For 7 crystals of space group P6mm, the volume per atom and density were obtained from PBE calculations in VASP and are collected in the following table. The mean atomic mass was obtained from the formula and not from the calculations.

| crystal | volume per atom (Å³) | mean atomic mass (u) | density (g/cm³) |
|---|---|---|---|
| Na4Cu | 37.9 | 31.10 | 1.4 |
| GeCl2 | 37.5 | 47.84 | 2.1 |
| Ba2C | 33.1 | 95.56 | 4.8 |
| GaSnP | 21.4 | 73.14 | 5.7 |
| GeSb2Te4 | 34.1 | 118.08 | 5.8 |
| Ga3SbN2 | 16.0 | 59.82 | 6.2 |
| Hf2Pd2Se2Br2O3 | 22.0 | 85.05 | 6.4 |

Crystals with a higher density tend to have a smaller volume per atom. A deviation is observed for GeSb2Te4 compared with Ba2C. Its density is higher (5.8 g/cm³ against 4.8 g/cm³), but its volume per atom (34.1 Å³) is larger than that of Ba2C (33.1 Å³). For GeSb2Te4, a larger volume per atom is found than for Ba2C, yet its density is higher. The reason is the mean atomic mass, which amounts to 118.08 u for GeSb2Te4 and 95.56 u for Ba2C. Because the density is the ratio of mean atomic mass to volume per atom, the heavier atoms of GeSb2Te4 account for the difference. For GaSnP and GeSb2Te4, the density is practically identical, at 5.7 g/cm³ and 5.8 g/cm³, whereas the volume per atom differs markedly, at 21.4 Å³ and 34.1 Å³. Among the crystals considered, Na4Cu has the largest volume per atom, at 37.9 Å³, while the smallest volume per atom, 16.0 Å³, is obtained for Ga3SbN2.